Crystals of space group P4/mmm and their calculated maximum zone-centre phonon frequency without LO shift, volume per atom, formation energy and minimum optical phonon frequency

Below, maximum zone-centre phonon frequency without LO shift, volume per atom, formation energy and minimum optical phonon frequency for 11 crystals of space group P4/mmm. All of it was calculated in UPET at the PET-MAD-S 1.6 level.

```
crystal     max. phonon at Γ, no LO shift (cm⁻¹)  volume per atom (Å³)  formation energy (eV/atom)  min. optical phonon at Γ (cm⁻¹)
Na2AlAuCl6                                 482.9                  25.5                       -1.38                             -170
ScP2S4I                                    347.2                  24.5                       -0.56                             -169
CsKClF                                     208.6                  32.9                       -2.42                             -111
TiNbSi2                                    400.8                  16.5                       -0.38                              -71
KBr2Cl                                     273.0                  39.7                       -1.20                              -29
CsMg4AsN2                                  475.0                  19.9                       -0.58                               23
Nb6PtRh                                    235.3                  17.3                       -0.17                               31
TlPt5Pb                                    156.3                  18.5                       -0.04                               55
ZnGa                                       122.7                  16.6                        0.11                               67
NbPtMo2                                    235.9                  16.0                       -0.15                               80
TiTaC2                                     572.0                  10.7                       -0.95                              190
```

Looking at minimum optical phonon frequency, the range runs from -170 cm⁻¹ for Na2AlAuCl6 up to 190 cm⁻¹ for TiTaC2. Crystals with a larger volume per atom tend to have a lower minimum optical phonon frequency, though not in every case. KBr2Cl breaks this: its volume per atom is larger than that of ScP2S4I, 39.7 Å³ against 24.5 Å³, yet its minimum optical phonon frequency is higher, -29 cm⁻¹ against -169 cm⁻¹. A further case that does not fit is TlPt5Pb against TiNbSi2. Here TlPt5Pb has the larger volume per atom, 18.5 Å³ to 16.5 Å³, but its minimum optical phonon frequency is higher, 55 cm⁻¹ to -71 cm⁻¹. The 3 crystals that contain chlorine have a mean minimum optical phonon frequency of -103 cm⁻¹. For the others it is 26 cm⁻¹.

When a phonon frequency in the table is negative, read it as imaginary. The structure with that frequency is not stable in this form. Keep in mind that these calculations say nothing about whether each crystal can be made. Some are known only on paper.